Exercise: shear modulus, formation energy, transverse speed of sound and longitudinal speed of sound for a set of crystals that contain hydrogen

The shear modulus, formation energy, transverse speed of sound and longitudinal speed of sound of 11 crystals that contain hydrogen appear in the table that follows. They come from calculations with SevenNet-l3i5, carried out in SevenNet 0.13.0.

```
crystal       structure  shear modulus (GPa)  formation energy (eV/atom)  transverse speed of sound (km/s)  longitudinal speed of sound (km/s)
Na2HIO             Pnma                    5                       −1.34                             1.361                                 2.6
CsKHCl             P4mm                    8                       −1.05                             1.779                                 3.2
BaCaH4           Pmn2_1                   14                       −0.48                             2.028                                 3.8
ZnGeH6              R-3                   14                        0.25                             2.178                                 3.9
NaSb3H2O9           P-1                   17                       −1.24                             1.964                                 3.5
HgGeH6            Fm-3m                   19                        0.32                             1.952                                 3.9
BaHF       half-Heusler                   22                       −2.20                             2.254                                 4.0
SrCaH4           Pmn2_1                   24                       −0.53                             2.987                                 5.2
La2HC              R-3m                   26                       −0.34                             2.081                                 3.8
TiH2             I4/mmm                   28                       −0.49                             2.716                                 7.2
La2HSeSF           P3m1                   37                       −2.31                             2.560                                 4.7
```

In this table there is no clear relation between the formation energy and the shear modulus. Looking down the formation energy column, the values run from −2.31 eV/atom for La2HSeSF up to 0.32 eV/atom for HgGeH6.